The table below lists the net spin moment per atom and volume per atom of 8 crystals of three elements, all calculated with PBE+U in VASP 6.6.1.

| crystal | net moment per atom (μB) | volume per atom (Å³) |
|---|---|---|
| Eu5Ge5Pb (P-6m2) | 3.226 | 27.88 |
| GdRuGe (Pnma) | 2.418 | 19.34 |
| SrCo7O9 (P4/mmm) | 0.882 | 10.59 |
| GdCu8P4 (I4/m) | 0.543 | 14.44 |
| RbNi2O3 (P-1) | 0.500 | 16.71 |
| VCrO4 (Cmcm) | 0.500 | 12.29 |
| NaMnF5 (C2/c) | 0.429 | 14.34 |
| CoSiO3 (R-3) | 0.000 | 9.21 |

Net spin moment per atom and volume per atom tend to move together here. The crystals with a larger net spin moment per atom mostly show a larger volume per atom. This does not hold for SrCo7O9 and RbNi2O3, though: the net spin moment per atom of SrCo7O9 is larger (0.882 μB compared with 0.500 μB), yet its volume per atom is smaller than that of RbNi2O3 (10.59 Å³ compared with 16.71 Å³).